The table below gives the distance to the site's neighbours, substitution energy and change in volume per atom of 15 phosphorus-doped crystals, calculated with PET-OMat-S in UPET.

\begin{tabular}{lrrrrr}
\hline
crystal & crystal structure & defect & mean distance to neighbours (Å) & substitution energy (eV) & change in volume (\%) \\
\hline
BN & zinc blende & P-doped, cell of 54 atoms & 1.7750 & 6.762 & 3.42 \\
InN & zinc blende & P-doped, cell of 32 atoms & 2.4661 & 0.371 & 3.25 \\
GeSb2Te2Se2 & R-3m & P-doped, cell of 28 atoms & 2.9153 & 0.816 & 0.57 \\
Mg2SeS & C2/m & P-doped, −2.4\% biaxial strain in the (11-20) plane, cell of 36 atoms & 2.5462 & 2.310 & 0.39 \\
Si3GeSn & R3m & P-doped, cell of 30 atoms & 2.4504 & 0.271 & 0.04 \\
Co9S8 & Fm-3m & P-doped, cell of 34 atoms & 2.1178 & 0.320 & 0.00 \\
Si3Sn & R3m & P-doped, cell of 28 atoms & 2.4271 & 0.388 & -0.14 \\
SiGe & Imm2 & P-doped, +1.2\% biaxial strain in the (110) plane, cell of 32 atoms & 2.3739 & 0.070 & -0.44 \\
Si9Ge & R3m & P-doped, cell of 40 atoms & 2.3702 & 0.147 & -0.49 \\
Si3Ge & P-4m2 & P-doped, cell of 32 atoms & 2.3616 & 0.104 & -0.60 \\
SiC & Pmma & P-doped, cell of 32 atoms & 1.8267 & 1.521 & -0.72 \\
Si7Ge & Cm & P-doped, cell of 32 atoms & 2.3663 & 0.037 & -1.12 \\
Se & P3\_121 & P-doped, −0.8\% biaxial strain in the (0001) plane, cell of 27 atoms & 2.3310 & 0.534 & -1.14 \\
Al2SbAs & P-4m2 & P-doped, cell of 32 atoms & 2.4201 & -0.946 & -2.38 \\
Al2GaSb3 & P3m1 & P-doped, cell of 24 atoms & 2.4739 & -0.279 & -2.71 \\
\hline
\end{tabular}

I see no clear relation between the distance to the site's neighbours and the change in volume per atom in this table. The mean distance to the site's neighbours is 2.6031 Å for the 3 crystals that contain antimony, against 2.2844 Å for the rest.